The table below lists the transverse speed of sound and formation energy of 11 crystals that contain magnesium, all calculated with SevenNet-0 in SevenNet.

| crystal | structure | transverse speed of sound (km/s) | formation energy (eV/atom) |
|---|---|---|---|
| MgGa2Se4 | I-4 | 2.0 | −0.7978 |
| Mg3HgS4 | P3m1 | 2.3 | −1.0795 |
| Mg3TeSeS | P3m1 | 2.4 | −1.1536 |
| CaMg2CdSe4 | Cm | 1.9 | −1.2098 |
| MgZn2SnO4 | C2/m | 2.3 | −1.4811 |
| MgZnGe2O6 | R3 | 3.5 | −1.8800 |
| Mg2Zn3O5 | Imm2 | 3.1 | −1.9395 |
| MgSc2N2F2 | F-43m | 3.1 | −2.2568 |
| MgZnSi2O6 | R3 | 4.5 | −2.4486 |
| MgO | wurtzite | 4.0 | −2.6471 |
| MgO | rock salt | 5.0 | −2.7260 |

- In most cases, the crystal with the higher formation energy has the lower transverse speed of sound.
- Compare Mg3HgS4 with CaMg2CdSe4. Although Mg3HgS4 has the higher formation energy of the two (−1.0795 eV/atom against −1.2098 eV/atom), its transverse speed of sound of 2.3 km/s is higher than the 1.9 km/s of CaMg2CdSe4.
- Among the crystals that contain selenium, 3 in number, the formation energy averages −1.0537 eV/atom. The other crystals average −2.0573 eV/atom.